The density, elastic constant C13 and elastic constant C33 of crystals that contain gallium

The following table gives calculated density, elastic constant C13 and elastic constant C33 for 13 crystals that contain gallium. The calculations used PET-OMAD-S+D3(BJ) as implemented in UPET 0.3.1.

```
crystal,structure,density (g/cm³),C13 (GPa),C33 (GPa)
ScAl2GaN4,P-42m,4.10,152.8,249.73
Ga4InN5,I-4m2,6.46,142.5,245.86
Al4GaInN6,R3,4.66,108.8,329.18
AlGaIn4N6,P3m1,6.46,100.5,283.47
AlGa3P4,P-4m2,3.80,65.5,124.18
GaInP2,P-4m2,4.64,61.2,110.62
AlGa2As2P,I-4m2,4.52,58.8,108.34
GaInAs2,P-4m2,5.64,50.7,89.94
Al2GaSbAs2,I-4m2,4.55,50.7,93.35
Ga2SbAs,P-4m2,5.66,47.6,90.78
AlGa2P3,P3m1,3.65,46.3,162.80
GaInSb2,P3m1,5.85,29.0,95.85
GaBAsN,P-6m2,4.59,6.0,41.28
```

Across the table, the elastic constant C13 and the density vary without a recognizable connection.